The table below lists the band gaps of 9 crystals of space group P4/nmm, as calculated with PBE0@PBE in GPAW. Prior to these calculations, all structures were relaxed with PBE+D3(BJ). The mean atomic mass is not a calculated result. It follows directly from the chemical formula.

| crystal | band gap (eV) | mean atomic mass (u) |
|---|---|---|
| LiHO | 6.9 | 8.0 |
| YIO | 5.2 | 77.3 |
| BaSnF4 | 5.2 | 55.3 |
| NaHS | 5.0 | 18.7 |
| BiClO | 4.3 | 86.8 |
| BiBrO | 3.7 | 101.6 |
| BiIO | 3.1 | 117.3 |
| SbBrO | 3.0 | 72.6 |
| SnPbO2 | 1.7 | 89.5 |

The band gap ranges from 1.7 eV for SnPbO2 to 6.9 eV for LiHO. The data indicate that mean atomic mass and band gap tend to move in opposite directions. A higher mean atomic mass is mostly accompanied by a smaller band gap. The tendency is not followed by BiClO and SbBrO. Here BiClO has the higher mean atomic mass, 86.8 u compared with 72.6 u, while its band gap of 4.3 eV is larger than the value of 3.0 eV for SbBrO.